### Computed surface energy and band gap of selected films with (11-20) faces that contain nitrogen

This table contains calculated values of surface energy and band gap for 10 films with (11-20) faces that contain nitrogen. All calculations were done in Quantum ESPRESSO using PBE.

| crystal | crystal structure | film | surface energy (J/m²) | band gap (eV) |
|---|---|---|---|---|
| ScTiCN(11-20) | R3m | 9.4 Å | 2.621 | 0.0 |
| Ti4C3N(11-20) | R-3m | 6.1 Å | 3.325 | 0.0 |
| TaWN2(11-20) | P3m1 | 9.2 Å | 1.078 | 0.0 |
| NbWCN(11-20) | P3m1 | 7.4 Å | 3.177 | 0.0 |
| Nb3VC2N2(11-20) | P-6m2 | 3.6 Å | 1.706 | 0.0 |
| Ga2AsN(11-20) | P3m1 | 5.4 Å | 0.280 | 0.5 |
| AlGaPN(11-20) | R3m | 7.1 Å | 0.500 | 1.0 |
| MgSiN2(11-20) | P3m1 | 6.2 Å | 0.910 | 1.9 |
| Ga2PN(11-20) | P3m1 | 3.6 Å | 0.239 | 2.3 |
| AlB3N4(11-20) | P3m1 | 5.4 Å | 0.017 | 2.5 |

The surface energy and the band gap tend to change in opposite directions: crystals with a higher surface energy mostly have a smaller band gap. The trend is broken by MgSiN2(11-20) and Ga2AsN(11-20). With 0.910 J/m², MgSiN2(11-20) has a higher surface energy than Ga2AsN(11-20) with 0.280 J/m², but the band gap of MgSiN2(11-20) (1.9 eV) is larger than that of Ga2AsN(11-20) (0.5 eV). Averaged over the 4 crystals that contain carbon, the band gap is 0.0 eV, compared with 1.4 eV for the remaining crystals.